Densities of states near the Fermi level for a set of crystals of space group Pmn2_1

For 6 crystals of space group Pmn2_1, the densities of states near the Fermi level were calculated with r2SCAN, using the unnamed plane-wave code, and the results are collected in the following table. Before the values were computed, the structures were relaxed with LDA. Unlike the other columns, the mean atomic mass is obtained from the formula alone and was not calculated.

```
crystal,mean atomic mass (u),DOS within 0.2 eV of the Fermi level (states/eV per atom)
RuWCN,77.7,0.39
HfWCN,97.1,0.63
TaWCN,97.7,0.07
VWCN,65.2,0.12
NbWCN,75.7,0.11
ZrHfC,93.9,0.59
```

When the mean atomic mass is compared with the density of states near the Fermi level, no consistent pattern is found for these crystals. Of the crystals listed, HfWCN has the highest density of states near the Fermi level (0.63 states/eV per atom), while TaWCN has the lowest density of states near the Fermi level (0.07 states/eV per atom).